### Calculated maximum atomic spin moment, Fermi velocity and density of states near the Fermi level for crystals of two elements

Using GPAW 26.7.0 with rSCAN, we computed the maximum atomic spin moment, Fermi velocity and density of states near the Fermi level of 6 crystals of two elements. The table gives the values. We did not relax the structures again. They had been relaxed earlier with rev-vdW-DF2. The mean atomic mass in the table was taken from the formula, not calculated.

```
crystal  structure  mean atomic mass (u)  max. spin moment of an atom (μB)  mean Fermi velocity (×10⁵ m/s)  DOS within 0.2 eV of the Fermi level (states/eV per atom)
FeTe     NiAs type                 91.72                              2.37                            3.64                                                      0.862
FeTe        P4/nmm                 91.72                              2.55                            4.01                                                      0.554
FeTe     rock salt                 91.72                              2.99                            2.15                                                      1.925
FeI2     CdI2 type                103.21                              3.41                            1.44                                                      0.861
FeBr2    CdI2 type                 71.88                              3.48                            1.63                                                      0.785
FeCl2    CdI2 type                 42.25                              3.52                            1.74                                                      0.674
```

Crystals with a higher Fermi velocity mostly had a smaller maximum atomic spin moment, though not in every case. An exception to this was found in FeCl2 compared with FeI2: 1.74 ×10⁵ m/s against 1.44 ×10⁵ m/s for the Fermi velocity, which is higher for FeCl2, but 3.52 μB against 3.41 μB for the maximum atomic spin moment, which is larger for FeCl2. In the series FeCl2 3.52 μB, FeBr2 3.48 μB, FeI2 3.41 μB, where one element moved down its group, the maximum atomic spin moment decreased at every step. Taking only the 3 crystals that contain tellurium gave a mean maximum atomic spin moment of 2.64 μB. The other crystals averaged 3.47 μB. FeCl2 came out with the largest maximum atomic spin moment, 3.52 μB, while FeTe (NiAs type) had the smallest maximum atomic spin moment, 2.37 μB.